The volume per atom and minimum direct gap of 11 crystals that contain tellurium were computed at the AM05 level with Quantum ESPRESSO. The table below collects the results.

```
crystal       structure  volume per atom (Å³)  minimum direct gap (eV)
Na3TeF            Pm-3m                  21.0                      2.4
ZnBeTe2            P3m1                  25.2                      1.8
MgTe          rock salt                  25.9                      2.2
Mg2TeS              R3m                  27.9                      1.5
ZnTe           wurtzite                  28.3                      1.3
MgHgTeSe            R3m                  30.9                      0.3
MgBeCd2Te4         P3m1                  31.4                      1.3
SnPbTe2            R-3m                  32.5                      0.3
ZnCd2Te3          I-4m2                  32.5                      0.8
MgHgTe2           I-42d                  34.5                      0.8
CdTe        zinc blende                  34.8                      0.7
```

A larger minimum direct gap generally went together with a smaller volume per atom. MgHgTe2 and MgHgTeSe did not follow this tendency. MgHgTe2 had the larger minimum direct gap of the two (0.8 eV against 0.3 eV), but its volume per atom of 34.5 Å³ was larger than the 30.9 Å³ of MgHgTeSe.